# Comparison of band gap and volume per atom across crystals that contain sodium

The values of band gap and volume per atom shown here for 17 crystals that contain sodium come from PBE+D3(BJ) calculations carried out in VASP. No calculation is needed for the mean atomic mass, which is fixed by the chemical formula.

```
crystal,structure,band gap (eV),volume per atom (Å³),mean atomic mass (u)
NaI,I4_1/amd,2.64,34.564,75
NaGaBr4,Cmcm,3.16,33.242,69
NaSbBr2Cl2,Pm,1.79,29.458,63
NaSn2,Fd-3m,0.00,28.722,87
NaBiCl4,C2/m,2.71,27.995,62
NaSbP2Se6,C2,1.14,25.972,68
NaYI2F2,R3m,0.56,25.516,67
Na2Se,antifluorite,2.20,25.039,42
Na2CdPb,F-43m,0.00,24.498,91
NaCdP,P6_3mc,0.24,24.281,55
Na2Al2Se3S,P3m1,0.00,24.249,46
NaS2,I-42d,1.96,21.422,29
NaAlSeO,Pmm2,0.00,19.117,36
Na4Au2CS,Amm2,0.00,18.897,66
Cs2NaGaF6,Fm-3m,5.95,16.755,47
NaHS,R3m,3.39,16.241,19
NaCuO,I4/mmm,1.31,14.859,34
```

On the whole, crystals with a higher mean atomic mass also have a larger volume per atom, though the trend is not strict. Comparing Na2CdPb and NaSbBr2Cl2 shows an exception. The mean atomic mass is higher for Na2CdPb (91 u) than for NaSbBr2Cl2 (63 u). The volume per atom, however, is smaller for Na2CdPb (24.498 Å³) than for NaSbBr2Cl2 (29.458 Å³). The mean volume per atom is 20.202 Å³ for the 4 crystals that contain sulfur and 25.386 Å³ for all the others.